### Calculated band gap, ionisation energy and electron affinity of films that contain oxygen

Listed in this table are 10 films that contain oxygen, together with their band gap, ionisation energy and electron affinity. All values were calculated with HSE06@PBE using GPAW. Structural relaxation preceded these calculations and was carried out with PBE.

```
crystal	crystal structure	film	band gap (eV)	ionisation energy (eV)	electron affinity (eV)
LiTaO3(11-20)	R-3	5.3 Å	5.83	8.21	2.4
HfO2(001)	P2_1/c	13.2 Å	5.55	8.32	2.8
AlBiO3(11-20)	R3c	10.8 Å	3.56	6.68	3.1
SiO2(001)	P4_2/mnm	5.4 Å	6.03	9.27	3.2
NbInO4(001)	P2/c	10.4 Å	4.31	8.00	3.7
TaAlO4(110)	I4_1md	9.2 Å	4.97	9.20	4.2
ZnO(110)	zinc blende	8.2 Å	2.81	7.49	4.7
InHO2(100)	Pmn2_1	6.7 Å	3.13	8.05	4.9
SiGeO4(010)	P2_1/c	8.7 Å	4.61	9.81	5.2
GeSnO4(001)	P2_1/c	7.5 Å	2.14	8.74	6.6
```

The values of band gap lie between 2.14 eV, found for GeSnO4(001), and 6.03 eV, found for SiO2(001). A tendency is apparent: the band gap is mostly smaller in those crystals where the electron affinity is larger. The tendency does not hold for TaAlO4(110) and AlBiO3(11-20). With an electron affinity of 4.2 eV, TaAlO4(110) lies above AlBiO3(11-20) at 3.1 eV, yet the band gap of TaAlO4(110) is larger, with 4.97 eV against 3.56 eV.